Listed are 9 films with (10-10) faces with their mean nearest-neighbour distance, minimum direct gap and electron affinity, as calculated in SIESTA with LDA.

| crystal | crystal structure | film | mean nearest-neighbour distance (Å) | minimum direct gap (eV) | electron affinity (eV) |
|---|---|---|---|---|---|
| ZnO(10-10) | wurtzite | 8.4 Å | 1.8910 | 1.240 | 4.9 |
| ZnSe(10-10) | – | 10 Å, Se at the surface | 2.4119 | 1.807 | 4.3 |
| InP(10-10) | wurtzite | 14.6 Å | 2.5091 | 0.973 | 4.3 |
| Zn3TeSe2(10-10) | – | 10 Å, Te at the surface | 2.4574 | 1.213 | 4.0 |
| AlP(10-10) | wurtzite | 10.0 Å | 2.3171 | 1.836 | 4.0 |
| Al2S3(10-10) | R-3c | 5.2 Å | 2.1976 | 2.763 | 3.8 |
| MgZnSe2(10-10) | P6_3mc | 3.6 Å | 2.4039 | 2.681 | 3.3 |
| CaMgS2(10-10) | R-3m | 5.6 Å | 2.5253 | 2.113 | 2.4 |
| K2BrCl(10-10) | R-3m | 7.6 Å | 2.9418 | 2.818 | 2.1 |

Where the electron affinity was larger, the minimum direct gap was mostly smaller. Against this tendency, ZnSe(10-10) had a larger electron affinity than Zn3TeSe2(10-10) (4.3 eV and 4.0 eV) but a larger minimum direct gap (1.807 eV and 1.213 eV).